### Crystals that contain arsenic and their calculated maximum zone-centre phonon frequency without LO shift and density

This table gives the maximum zone-centre phonon frequency without LO shift and density of 12 crystals that contain arsenic, as obtained from PBEsol calculations carried out in VASP.

```
crystal,structure,"max. phonon at Γ, no LO shift (cm⁻¹)",density (g/cm³)
SrNi2As2,I4/mmm,237.2,6.85
TaNb3Sb2As2,Pmm2,257.2,9.33
BaRu2As2,I4/mmm,283.1,7.85
In4Sb2AsP,R3m,294.3,5.48
Ga4SbAsP2,P-42m,330.6,4.92
Ga6Sb3AsP2,P3m1,349.4,5.17
AlGaInAs3,P3m1,358.6,4.91
Sn2AsP,R3m,363.0,4.55
Al3AsP2,P3m1,433.7,2.84
B3Sb2As,Imm2,670.7,5.92
LiAsO3,R-3,713.7,4.47
B5SbAs2P2,I-4m2,746.2,4.74
```

In most cases, a higher maximum zone-centre phonon frequency without LO shift goes together with a lower density. The trend does not hold for B3Sb2As and Ga4SbAsP2. Although B3Sb2As has the higher maximum zone-centre phonon frequency without LO shift of the two (670.7 cm⁻¹ against 330.6 cm⁻¹), its density is higher than that of Ga4SbAsP2 (5.92 g/cm³ against 4.92 g/cm³). The calculations do not establish that every crystal listed can be made, and some of them exist only on paper.